## Crystals that contain hydrogen: volume per atom and density

The table below lists the volume per atom and density of 13 crystals that contain hydrogen, which we calculate with PBEsol in VASP. Unlike the other values, the mean atomic mass follows from the formula and requires no calculation.

```
crystal,structure,volume per atom (Å³),mean atomic mass (u),density (g/cm³)
TiH3,Cu3Au type,6,12.7,4
HfH3,Cu3Au type,7,45.4,11
ZrH3,Cu3Au type,7,23.6,5
HF,Pmmn,8,10.0,2
BH8C2N,P-1,9,4.7,1
MgH2,P1,9,8.8,2
Lu2MgH6,P-3m1,9,42.3,8
TlHO4,F-43m,10,44.9,7
LuH,rock salt,13,88.0,11
CaGeH6,Fm-3m,14,14.8,2
K2AuH3,Cm,17,46.4,4
Pb2H,CdI2 type,21,138.5,11
CsH,P6_3mc,40,67.0,3
```

The series TiH3 4 g/cm³, ZrH3 5 g/cm³, HfH3 11 g/cm³ replaces one element by the next one down its group, and the density increases at every step. Where the density is higher, the mean atomic mass is mostly higher too. Compared with CsH, Lu2MgH6 has a higher density, 8 g/cm³ against 3 g/cm³, but a mean atomic mass that is lower, 42.3 u against 67.0 u. What makes CsH less dense than Lu2MgH6 is the space its atoms occupy, 40 Å³ per atom against 9 Å³. This more than compensates for their higher mean mass.